For 14 crystals of space group P3m1, Young's modulus, minimum optical phonon frequency and formation energy were calculated with PBE using Quantum ESPRESSO 7.5. The results are tabulated below. The mean atomic mass is not a calculated result but follows from the formula.

| crystal | Young's modulus (GPa) | min. optical phonon at Γ (cm⁻¹) | mean atomic mass (u) | formation energy (eV/atom) |
|---|---|---|---|---|
| ScAlInN3 | 290 | 124.98 | 38 | -0.83 |
| YScAlN3 | 281 | 140.13 | 34 | -1.47 |
| SiSnC2 | 274 | 83.01 | 43 | 0.43 |
| TiSi3C4 | 251 | 112.24 | 23 | -0.18 |
| YScGaN3 | 167 | 80.97 | 41 | -1.14 |
| Ti3Pt3SiGe2 | 165 | 69.17 | 100 | -0.89 |
| ScAlIn2N4 | 150 | 71.07 | 45 | -0.64 |
| ZnBeS2 | 110 | 110.87 | 35 | -0.88 |
| HgSiPN | 109 | 58.96 | 68 | 0.16 |
| Al3As2P | 106 | 68.75 | 44 | -0.53 |
| Al3SbAsP | 93 | 55.92 | 51 | -0.37 |
| AlGaInAs3 | 82 | 44.46 | 73 | -0.32 |
| ZnBeTeSe | 82 | 60.20 | 70 | -0.55 |
| Ca2Zn2SeS3 | 17 | 12.27 | 48 | -1.27 |

In most cases, the Young's modulus increases as the minimum optical phonon frequency does. The trend does not hold for ZnBeS2 and YScGaN3. With 110.87 cm⁻¹ against 80.97 cm⁻¹, the minimum optical phonon frequency of ZnBeS2 is higher, while its Young's modulus, 110 GPa against 167 GPa, is lower. These results say nothing about whether each crystal can be made, and some of them exist only as calculated structures.